### Table of maximum gap near the Fermi level, change in volume per atom and distance to the site's neighbours for point defects in crystals that contain oxygen

The table lists the maximum gap near the Fermi level, change in volume per atom and distance to the site's neighbours of 8 point defects in crystals that contain oxygen. All values were calculated with PBEsol in the unnamed plane-wave code.

```
crystal  crystal structure                      defect  max. gap near the Fermi level (eV)  change in volume (%)  mean distance to neighbours (Å)
MgSb2O6           P4_2/mnm   F-doped, cell of 36 atoms                                 1.0                   2.2                           2.1628
TaAlO4                Pbcn   W-doped, cell of 48 atoms                                 2.8                  −0.2                           1.9764
Zr3GeO8              I-42m  Nb-doped, cell of 24 atoms                                 3.0                  −1.0                           2.1715
Bi2SeO2             I4/mmm                    12.5% Te                                 0.2                   1.2                           3.5543
ZnSnO3                 R-3                      25% Ta                                 1.6                   1.0                           2.0156
CdHClO              P6_3mc   P-doped, cell of 32 atoms                                 1.4                   5.9                           1.4157
LiNbO3                 R3c                      25% Cu                                 1.3                   1.1                           2.3858
TiO2              I4_1/amd                     2.78% H                                 2.2                  −0.1                           2.0347
```

In most pairs of crystals, the one with the larger maximum gap near the Fermi level has the smaller change in volume per atom. Compare P-doped CdHClO with Bi2SeO2 with 12.5% Te. With 1.4 eV against 0.2 eV, P-doped CdHClO has the larger maximum gap near the Fermi level. Its change in volume per atom, however, is larger, at 5.9 % against 1.2 %. P-doped CdHClO has the largest change in volume per atom in the table, 5.9 %. The smallest change in volume per atom belongs to Nb-doped Zr3GeO8, at −1.0 %.